## Calculated values of volume per atom, band gap and formation energy for crystals of space group P6_3mc

The volume per atom, band gap and formation energy of 10 crystals of space group P6_3mc were computed at the LDA level with CP2K 2026.2. The table below gives the results. Mean atomic masses were taken from the chemical formulas, not from the calculations.

```
crystal,volume per atom (Å³),band gap (eV),formation energy (eV/atom),mean atomic mass (u)
TiSnO4,25.6,4.1,-2.2701,38.43
ZrS2,21.3,0.6,-1.7600,51.78
ZnS,18.7,2.1,-0.9447,48.72
KSnAs,29.4,0.5,-0.4206,77.58
KSnP,27.6,0.8,-0.3875,62.93
KSnSb,34.1,0.2,-0.3565,93.19
KZnSb,32.9,0.3,-0.2940,75.41
ZnPbTe2,32.7,0.2,-0.2064,131.94
HgPbTe2,38.5,0.4,-0.0874,165.75
Si3GeC2,12.6,0.0,0.2241,30.15
```

The formation energy mostly fell as the band gap rose across the table. HgPbTe2 and KSnSb went against this tendency. HgPbTe2 had the larger band gap (0.4 eV against 0.2 eV), yet its formation energy (-0.0874 eV/atom) was higher than that of KSnSb (-0.3565 eV/atom). The series KSnP 0.8 eV, KSnAs 0.5 eV, KSnSb 0.2 eV differed in one element only, taken down a group, and the band gap dropped at each step.